**Results for crystals that contain terbium: volumes per atom**

We start with 7 crystals that contain terbium. Their volumes per atom were calculated with PBE in VASP 6.6.1, and the table shows the results. The column with the mean atomic mass follows from the formula alone, not from the calculations.

```
crystal	structure	mean atomic mass (u)	volume per atom (Å³)
Tb3AlNiS7	P6_3	65.6	20.45
TbNi4Sb12	Im-3	109.1	23.73
TbMn2Fe	R-3m	81.2	15.05
Tb5Ni2Sb	I4/mcm	129.2	24.58
Tb2Ni3B6	Cmmm	50.8	10.62
TbDyMn8C2	P6/mmm	65.4	13.01
Tb2Co3Si	P6_3/mmc	87.1	15.37
```

The volume per atom ranges from 10.62 Å³ for Tb2Ni3B6 up to 24.58 Å³ for Tb5Ni2Sb. As a rule, though not without exceptions, the crystals whose volume per atom is larger also have a higher mean atomic mass.

Look at Tb3AlNiS7 and TbMn2Fe to see that the rule is not strict: Tb3AlNiS7 has a larger volume per atom (20.45 Å³ against 15.05 Å³), but a lower mean atomic mass (65.6 u against 81.2 u). The mean volume per atom is 19.84 Å³ for the 4 crystals that contain nickel and 14.48 Å³ for all other crystals in the table.